**Table of Poisson's ratio, bulk modulus and density for crystals of space group Amm2**

SevenNet was used with SevenNet-l3i5 for all entries. The table holds Poisson's ratio, bulk modulus and density. It covers 11 crystals of space group Amm2.

| crystal | Poisson's ratio | bulk modulus (GPa) | density (g/cm³) |
|---|---|---|---|
| In4SbP3 | 0.267 | 46 | 4.835 |
| Ga4SbP3 | 0.268 | 61 | 4.501 |
| Al4SbP3 | 0.283 | 66 | 2.929 |
| Al10GaInAs12 | 0.291 | 63 | 3.882 |
| K4Ag2SbAs | 0.301 | 16 | 3.558 |
| TaSbO5 | 0.337 | 178 | 6.421 |
| MnCoB2 | 0.339 | 304 | 7.146 |
| CaTaNb2O6 | 0.364 | 135 | 6.489 |
| Ba2Fe4Se3S3 | 0.365 | 45 | 5.346 |
| MgZnCd2O4 | 0.377 | 107 | 5.400 |
| Mg14SiAs | 0.392 | 34 | 2.097 |

Compare the density with the Poisson's ratio. No clear pattern appears. Mg14SiAs has the highest Poisson's ratio in the table, at 0.392. In4SbP3 has the lowest, at 0.267. The mean Poisson's ratio is 0.273 for the 3 crystals that contain phosphorus. It is 0.346 for the remaining ones. Consider Al4SbP3 0.283, Ga4SbP3 0.268, In4SbP3 0.267. One element is replaced by the next in its group. The Poisson's ratio goes down each time.